# Transverse speed of sound, elastic constant C12 and minimum optical phonon frequency across crystals with the antifluorite structure

The table below lists the transverse speed of sound, elastic constant C12 and minimum optical phonon frequency of 9 crystals with the antifluorite structure, all calculated with LDA in SIESTA.

| crystal | transverse speed of sound (km/s) | C12 (GPa) | min. optical phonon at Γ (cm⁻¹) |
|---|---|---|---|
| Li2O | 5.89 | 21.2 | 477.6 |
| Al2Co | 3.56 | 88.6 | 287.1 |
| Al2Pt | 2.24 | 111.3 | 244.9 |
| Mg2Pd | 2.21 | 44.2 | 194.9 |
| Zn2Si | 2.10 | 82.2 | 155.2 |
| In2Pd | 1.78 | 79.2 | 137.0 |
| Mg2Cu | 1.74 | 29.7 | 198.6 |
| Ga2Pd | 1.52 | 106.4 | 168.4 |
| In2Cd | 0.86 | 45.3 | 95.6 |

Sorting by minimum optical phonon frequency doesn't put the elastic constant C12 values in any recognisable order for this table.